## Computed values of effective hole mass and minimum direct gap for crystals that contain sulfur

The table lists the effective hole mass and minimum direct gap of 10 crystals that contain sulfur, calculated with EV93 in VASP. Before these calculations, the structures had been relaxed with r2SCAN. The mean atomic mass is not a result of the calculations. It follows from the chemical formula.

| crystal | structure | mean atomic mass (u) | hole mass (mₑ) | minimum direct gap (eV) |
|---|---|---|---|---|
| CdHg2SeS2 | Cmc2_1 | 109 | 0.2 | 0.480 |
| MgGeSnS3 | P3m1 | 52 | 0.2 | 0.705 |
| Sr2Au2SeSF2 | P4mm | 90 | 0.8 | 0.794 |
| AlGaAu2S4 | I-4 | 77 | 0.6 | 0.942 |
| MgSnPbS3 | P3m1 | 74 | 0.3 | 0.948 |
| Zn2CdHgS4 | R3m | 72 | 0.5 | 1.275 |
| MgCdSnS3 | P3m1 | 59 | 0.6 | 1.587 |
| Mg2CdSeS2 | Cmc2_1 | 51 | 0.8 | 3.130 |
| LiGaS2 | I-42d | 35 | 0.7 | 3.713 |
| LiAlS2 | I-42d | 25 | 0.9 | 4.284 |

The minimum direct gap is largest for LiAlS2, at 4.284 eV, and smallest for CdHg2SeS2, at 0.480 eV. In general, the minimum direct gap is smaller where the mean atomic mass is higher. MgSnPbS3 and MgGeSnS3 are one exception. MgSnPbS3 has the higher mean atomic mass of the two, 74 u compared with 52 u, while its minimum direct gap, 0.948 eV, is larger than that of MgGeSnS3, 0.705 eV.